# Computed gap between filled and empty levels, maximum atomic spin moment and distance to the site's neighbours of point defects in crystals that contain oxygen

For 11 point defects in crystals that contain oxygen, the table gives gap between filled and empty levels, maximum atomic spin moment and distance to the site's neighbours. The values come from PBEsol calculations run in the unnamed code.

```
crystal,crystal structure,defect,gap between filled and empty levels (eV),max. spin moment of an atom (μB),mean distance to neighbours (Å)
SiO2,C2/c,2.78% Br,1.23,0.134,2.5270
MgZnSi2O6,R3,"Sb-doped, cell of 40 atoms",0.00,0.134,2.0791
HfTiO4,P2_1,25% Nb,0.00,0.244,2.0589
Ga4CdO7,C2/c,"Hg-doped, cell of 24 atoms",0.16,0.325,2.1713
MgZnO2,R-3m,"6.25% Au, −1.5% biaxial strain in the (0001) plane",0.00,0.465,2.2574
LaScO3,Pnma,25% Ti,0.00,0.500,2.0324
ZrO2,P4_2/nmc,"Rh-doped, cell of 48 atoms",0.45,0.561,1.9768
Rb2IBrO6,R3m,16.7% N,0.14,0.583,1.9048
K2TaSbO6,P4/mmm,16.7% N,0.00,0.598,2.0216
Ta2O5,Pmmn,12.5% Mn,0.00,1.576,1.8719
Bi2SeO2,I4/mmm,"Fe-doped, cell of 25 atoms",0.26,3.633,1.9740
```

The largest distance to the site's neighbours in the table belongs to SiO2 with 2.78% Br, at 2.5270 Å, and the smallest to Ta2O5 with 12.5% Mn, at 1.8719 Å. As a rule, the entries with a larger distance to the site's neighbours are those with a smaller maximum atomic spin moment.

MgZnO2 with 6.25% Au and Sb-doped MgZnSi2O6 go against this: MgZnO2 with 6.25% Au has the larger distance to the site's neighbours of the two (2.2574 Å against 2.0791 Å), yet its maximum atomic spin moment is larger, 0.465 μB against 0.134 μB. Rh-doped ZrO2 and Fe-doped Bi2SeO2 have nearly the same distance to the site's neighbours, 1.9768 Å and 1.9740 Å, but clearly different maximum atomic spin moments, 0.561 μB and 3.633 μB.